For 8 crystals that contain nickel, the formation energy, net spin moment per atom and density were computed with r2SCAN+rVV10. The program used was the unnamed code. The table summarises the results.

| crystal | formation energy (eV/atom) | net moment per atom (μB) | density (g/cm³) |
|---|---|---|---|
| In2NiF4 (I4/mmm) | -1.940 | 0.3 | 5.4 |
| NiBr2 (R-3m) | -0.902 | 0.7 | 5.2 |
| NiAuF6 (P3) | -1.504 | 0.2 | 6.4 |
| GaNi9Ge2 (P-3m1) | -0.274 | 0.1 | 9.4 |
| NiAsO4 (I4_1md) | -1.250 | 0.2 | 6.0 |
| TiNi4SiO8 (F-43m) | -2.068 | 0.6 | 5.4 |
| Fe2Ni (antifluorite) | 0.431 | 2.3 | 7.0 |
| MnNi2Sn (Heusler) | -0.281 | 1.1 | 9.0 |

The density ranges from 5.2 g/cm³ for NiBr2 to 9.4 g/cm³ for GaNi9Ge2. Broadly speaking, the density increases with the formation energy in this set, so that a higher formation energy generally means a higher density. Not every crystal fits this picture. For NiBr2 the formation energy is -0.902 eV/atom, which is higher than the -1.504 eV/atom of NiAuF6, but for NiAuF6 the density is 6.4 g/cm³, and that of NiBr2, 5.2 g/cm³, is lower.